# Effective electron mass and volume per atom computed for a set of crystals of space group Pnma

Using PBEsol in VASP, we computed the effective electron mass and volume per atom of 11 crystals of space group Pnma. The table summarizes these results.

```
crystal   electron mass (mₑ)  volume per atom (Å³)
Cs2S                   0.292                  38.7
K2S                    0.313                  29.9
Na2ZnBr4               0.351                  29.4
SrCaSi                 0.184                  29.3
LaYO3                  2.017                  14.9
HfSnO3                 0.377                  13.8
CaZrO3                 0.734                  13.7
SrCO3                  1.007                  12.8
YHO2                   0.485                  11.7
YAlO3                  1.520                  10.1
ScGaO3                 0.541                  10.0
```

Crystals with a larger effective electron mass tend to have a smaller volume per atom. The trend is not strict. LaYO3 and YHO2 run against this trend. LaYO3 has the larger effective electron mass (2.017 mₑ against 0.485 mₑ). Yet its volume per atom is larger (14.9 Å³ against 11.7 Å³).

Averaged over the 7 crystals that contain oxygen, the volume per atom is 12.4 Å³. The other crystals give a mean of 31.8 Å³. At 38.7 Å³, Cs2S shows the largest volume per atom of the set. ScGaO3 shows the smallest, with 10.0 Å³.